### Results for crystals of four elements: effective hole mass and band gap

Calculations with PBEsol+U in VASP gave the effective hole mass and band gap of 12 crystals of four elements. These values are collected in the table. The structures used here come from an earlier relaxation with r2SCAN. Unlike the other columns, the mean atomic mass is fixed by the formula. It was not calculated.

```
crystal      structure  hole mass (mₑ)  band gap (eV)  mean atomic mass (u)
Mn2Cd4Se3S3       P3m1             0.3           0.52                  74.4
HfTiPb2O6         Amm2             0.5           2.71                  73.7
Mg2Cd4Se3S3       P3m1             0.4           1.00                  69.3
ZnIn4P4S           R3m             0.2           0.52                  68.1
Cu2GeTeS2         Imm2             0.2           0.49                  65.2
CaMnSbF         P4/nmm             0.5           0.76                  58.9
Zn6WMoN8            Pm             1.4           2.40                  49.0
Li2MnSnS4           Pc             0.7           1.90                  39.5
Si2GePbO8         P3m1             2.3           0.90                  38.7
Na4WMoO8         F-43m             4.9           4.77                  35.7
Li2MgSnS4           Pc             0.8           2.52                  35.6
NaY2FeO6           R-3             1.2           1.21                  35.3
```

4 crystals in the table contain oxygen. Their mean effective hole mass is 2.2 mₑ. The others average 0.6 mₑ. In most pairs of crystals, the one with the larger effective hole mass has the lower mean atomic mass. HfTiPb2O6 and Cu2GeTeS2 break the tendency. With 0.5 mₑ, the effective hole mass of HfTiPb2O6 is larger than the 0.2 mₑ of Cu2GeTeS2. Its mean atomic mass, 73.7 u, is higher than the 65.2 u of Cu2GeTeS2. Zn6WMoN8 and Li2MgSnS4 form another exception. Zn6WMoN8 has the larger effective hole mass, 1.4 mₑ against 0.8 mₑ. Its mean atomic mass is nonetheless higher, 49.0 u against 35.6 u.